### Crystals that contain sodium: band gaps

The entries in the table are the band gaps of 18 crystals that contain sodium, computed with GLLB-SC in GPAW 26.7.0. The atomic positions and cell shapes had already been relaxed with PBEsol before the present calculations. The mean atomic mass in the table is not a result of the calculations but follows directly from the chemical formula.

| crystal | structure | band gap (eV) | mean atomic mass (u) |
|---|---|---|---|
| NaHF2 | R-3m | 13.26 | 15 |
| NaSi2N3 | Cmc2_1 | 6.95 | 20 |
| Na2O | antifluorite | 5.74 | 21 |
| NaBS2 | P2_1/c | 3.79 | 24 |
| Na3CuO2 | Ibam | 3.38 | 27 |
| NaS | P-62m | 2.09 | 28 |
| Na6AsPSe4S4 | P1 | 2.16 | 43 |
| NaSbN2 | R-3m | 3.29 | 43 |
| NaAgO | I4/mmm | 2.88 | 49 |
| NaZnHBr2 | Pmmm | 2.92 | 50 |
| NaTaO3 | P4/mbm | 4.65 | 50 |
| NaBr | rock salt | 7.90 | 51 |
| KNa2Sb | Heusler | 2.53 | 52 |
| BaNaZrBiO6 | F-43m | 3.36 | 56 |
| Na2HgO2 | I4/mmm | 4.04 | 56 |
| KNaTe | Pnma | 4.58 | 63 |
| Na2CdSnSe4 | C2/m | 0.92 | 74 |
| NaI | rock salt | 6.75 | 75 |

For these crystals, the band gap and the mean atomic mass appear to be unrelated. With 3.38 eV and 3.36 eV, Na3CuO2 and BaNaZrBiO6 are close in band gap, yet their mean atomic mass is 27 u and 56 u respectively. The band gap ranges from 0.92 eV for Na2CdSnSe4 to 13.26 eV for NaHF2.